For 15 films that contain aluminium we have calculated the density of states near the Fermi level and work function with LDA, using GPAW 26.7.0, and the results are collected in the following table. Before these calculations were made, the structures were relaxed with PBEsol, a different method.

| crystal | crystal structure | film | DOS within 0.2 eV of the Fermi level (states/eV per atom) | work function (eV) |
|---|---|---|---|---|
| TiAl2(001) | Cmcm | 9.4 Å | 0.82 | 4.4 |
| Ti2NbAl3(10-10) | P-3m1 | 15.6 Å | 0.79 | 4.2 |
| Ti5Al2Ge8(010) | – | 11 Å, Al at the surface | 0.70 | 4.6 |
| Al4InCo(001) | – | 13 Å, In at the surface | 0.56 | 4.3 |
| MnAlGe(001) | P4/nmm | 5.8 Å | 0.54 | 4.8 |
| Al5Co(001) | – | 13 Å, Al at the surface | 0.54 | 4.3 |
| HfAl2(10-10) | P6_3/mmc | 13.5 Å | 0.45 | 4.1 |
| Al16In3Sn2(100) | – | 14 Å, Sn at the surface | 0.45 | 4.3 |
| AlNi(110) | CsCl type | 12.2 Å | 0.44 | 5.0 |
| Al16Ga2In3(100) | – | 14 Å, Ga at the surface | 0.42 | 4.3 |
| Al4CuPt(101) | P4/mmm | 13.4 Å | 0.40 | 4.5 |
| Al2Cu(101) | I4/mcm | 11.3 Å | 0.38 | 4.7 |
| AlCu(10-10) | R-3m | 6.4 Å | 0.32 | 4.5 |
| Al2Cu3Sn(100) | – | 11 Å, Sn at the surface | 0.29 | 4.4 |
| Li9Al4(001) | P-1 | 15.4 Å | 0.27 | 3.0 |

The work function spans a range from 3.0 eV for Li9Al4(001) up to 5.0 eV for AlNi(110). In this set of crystals, knowing the work function tells us little about the density of states near the Fermi level. The two show no clear connection.